Band gaps for crystals of space group Cm that contain phosphorus, as calculated

For 9 crystals of space group Cm that contain phosphorus, the table gives the band gaps. These are calculated values, obtained with MS2 in GPAW 26.7.0. The atomic positions and cell shapes come from an earlier relaxation with r2SCAN. Note the difference in origin: the mean atomic mass follows from the formula, while the other values were calculated.

```json
[
  {"crystal": "KPH2SO3", "band gap (eV)": 5.34, "mean atomic mass (u)": 19.0},
  {"crystal": "KPTeH2O3", "band gap (eV)": 3.60, "mean atomic mass (u)": 31.0},
  {"crystal": "Al8AsP7", "band gap (eV)": 1.87, "mean atomic mass (u)": 31.7},
  {"crystal": "Al5Sb2P3", "band gap (eV)": 1.01, "mean atomic mass (u)": 47.1},
  {"crystal": "AlGa4AsP4", "band gap (eV)": 1.80, "mean atomic mass (u)": 50.5},
  {"crystal": "Ga8AsP7", "band gap (eV)": 1.78, "mean atomic mass (u)": 53.1},
  {"crystal": "Al4In2As3P3", "band gap (eV)": 1.48, "mean atomic mass (u)": 54.6},
  {"crystal": "Ga4In2As3P3", "band gap (eV)": 0.58, "mean atomic mass (u)": 68.9},
  {"crystal": "In8AsP7", "band gap (eV)": 0.86, "mean atomic mass (u)": 75.6}
]
```

The band gap ranges from 0.58 eV for Ga4In2As3P3 up to 5.34 eV for KPH2SO3. In most of the table, the band gap falls as the mean atomic mass rises, so that a higher mean atomic mass tends to come with a smaller band gap. One exception: Ga8AsP7 has a higher mean atomic mass than Al5Sb2P3 (53.1 u against 47.1 u), while its band gap is larger (1.78 eV against 1.01 eV).